### Calculated band gap, effective electron mass and volume per atom for crystals of space group R-3m

We calculated the band gap, effective electron mass and volume per atom of 11 crystals of space group R-3m with HSE06 in VASP 6.6.1, and the table collects the results.

```
crystal   band gap (eV)  electron mass (mₑ)  volume per atom (Å³)
ZnSiN2            3.761                0.41                  8.50
AlCuO2            3.501                0.68                  9.98
YCuS2             3.058                0.67                 25.55
ScAuO2            2.998                0.38                 13.91
AlAuS2            2.511                0.31                 19.40
ScCuS2            2.403                0.70                 21.99
Al4C3             2.178                0.34                 11.41
ZnGeN2            2.149                0.33                  9.46
InAuS2            1.867                0.22                 23.95
Cs2Ge2O3          1.809                0.30                 24.11
GaAuS2            1.570                0.27                 20.20
```

- The band gap ranges from 1.570 eV for GaAuS2 to 3.761 eV for ZnSiN2.
- Comparing any two crystals, the one with the larger effective electron mass usually has the larger band gap too.
- The tendency does not hold for ScCuS2 and ZnSiN2. Although ScCuS2 has the larger effective electron mass, 0.70 mₑ compared with 0.41 mₑ, its band gap of 2.403 eV is smaller than the 3.761 eV of ZnSiN2.
- A mean band gap of 2.987 eV holds for the 3 crystals that contain copper, against 2.355 eV for the rest.
- Replacing one element by the next one down its group does not shift the band gap the same way each time: AlAuS2 2.511 eV, GaAuS2 1.570 eV, InAuS2 1.867 eV.